## Lattice parameter a, elastic constant C44 and formation energy of crystals of space group P6_3/mmc that contain copper

Calculations with PET-MAD-S 1.6 in UPET 0.3.1 give the lattice parameter a, elastic constant C44 and formation energy shown here. The set holds 6 crystals of space group P6_3/mmc that contain copper.

```
crystal    a (Å)  C44 (GPa)  formation energy (eV/atom)
CaCuN     3.5563      53.94                      -0.334
NaCuSi    3.9154      16.95                       0.129
NaCuAs    3.9890      13.16                      -0.306
CuAgSi    4.1899       2.49                       0.234
LiCdCu2   4.2227      20.74                      -0.013
CuAu2Sn3  4.2988      24.07                      -0.087
```

As a rule, a higher elastic constant C44 goes with a lower formation energy. Some crystals may not follow it. One exception is LiCdCu2 compared with NaCuAs. The elastic constant C44 of LiCdCu2 is higher (20.74 GPa against 13.16 GPa). Its formation energy, -0.013 eV/atom, is still higher than the -0.306 eV/atom of NaCuAs. Elastic constant C44 spans from 2.49 GPa for CuAgSi to 53.94 GPa for CaCuN. So CaCuN has the highest elastic constant C44 and CuAgSi the lowest elastic constant C44.